Crystals of two elements and their elastic constant C12, longitudinal speed of sound and elastic constant C44

The following table gives elastic constant C12, longitudinal speed of sound and elastic constant C44 for 7 crystals of two elements. Each value is a calculated one. The method is LDA, and the program is VASP 6.6.1.

```
crystal	C12 (GPa)	longitudinal speed of sound (km/s)	C44 (GPa)
Sn3As4 (P-43m)	33.8	3.63	31.50
ZnO (P4_2/mnm)	116.1	5.83	32.65
Fe2Ni (I4/mmm)	62.2	5.87	109.57
AlRu (P2_13)	167.2	6.48	99.96
RhSi (P2_13)	199.7	6.72	103.90
Mg2C (antifluorite)	4.0	9.25	62.87
SiC (P6_3mc)	118.1	12.18	163.77
```

The elastic constant C44 tends to follow the longitudinal speed of sound. When the longitudinal speed of sound is higher, the elastic constant C44 is mostly higher. An exception is Mg2C. Its longitudinal speed of sound of 9.25 km/s is higher than the 5.87 km/s of Fe2Ni. Its elastic constant C44 of 62.87 GPa is lower than the 109.57 GPa of Fe2Ni.